**The band gap and mean nearest-neighbour distance of sheets that contain antimony**

I ran PBE+rVV10L calculations in VASP for 7 sheets that contain antimony, and the table gives the band gap and mean nearest-neighbour distance that came out of them.

```
crystal	form	band gap (eV)	mean nearest-neighbour distance (Å)
VSbSe4	single layer	0.00	2.561
TaSbSe4	single layer	0.00	2.632
BiSbTe2Se	single layer	0.72	3.027
NbSbSe4	single layer	0.00	2.634
InSbTe2Se	single layer	0.53	2.945
SnBiSbTe4	single layer	0.68	3.087
BiSbTe3	2 layers	0.44	3.076
```

The largest mean nearest-neighbour distance in the table belongs to SnBiSbTe4, at 3.087 Å, and the smallest to VSbSe4, at 2.561 Å. A larger band gap usually goes with a larger mean nearest-neighbour distance here. Compare BiSbTe2Se with SnBiSbTe4. Although BiSbTe2Se has the larger band gap, 0.72 eV against 0.68 eV, its mean nearest-neighbour distance of 3.027 Å is smaller than that of SnBiSbTe4, 3.087 Å.